**Crystals of space group C2: calculated maximum atomic spin moment and band gap**

Using VASP 6.6.1, we computed the maximum atomic spin moment and band gap of 8 crystals of space group C2 at the r2SCAN+rVV10 level. The results are listed in the table. The geometries underlying these results were relaxed with PBEsol in a preceding step. The mean atomic mass listed in the table is not a calculated quantity but follows directly from the chemical formula.

```
crystal    max. spin moment of an atom (μB)  band gap (eV)  mean atomic mass (u)
Na4IrRuO6                             1.674          0.373                  40.1
CoNiCu                                1.962          0.000                  60.4
V2MnCuS7                              3.545          0.000                  40.4
CsLiMn3O6                             3.593          1.453                  36.4
NaLiMn3O6                             3.656          0.643                  26.4
KLiMn3O6                              3.671          0.307                  27.9
RbLiMn3O6                             3.680          0.186                  32.1
V2MnCuTe7                             3.752          0.000                 101.2
```

The mean atomic mass does not follow the maximum atomic spin moment in any clear way across the table. Separating the 4 crystals that contain lithium from the rest gives mean values of the maximum atomic spin moment of 3.650 μB and 2.733 μB, respectively. A comparison of RbLiMn3O6 and V2MnCuTe7 reveals a clear difference in mean atomic mass (32.1 u and 101.2 u) despite nearly equal values of the maximum atomic spin moment (3.680 μB and 3.752 μB).

Not every crystal treated here is necessarily one that can be made, since calculations of this kind do not show this, and some exist only on paper.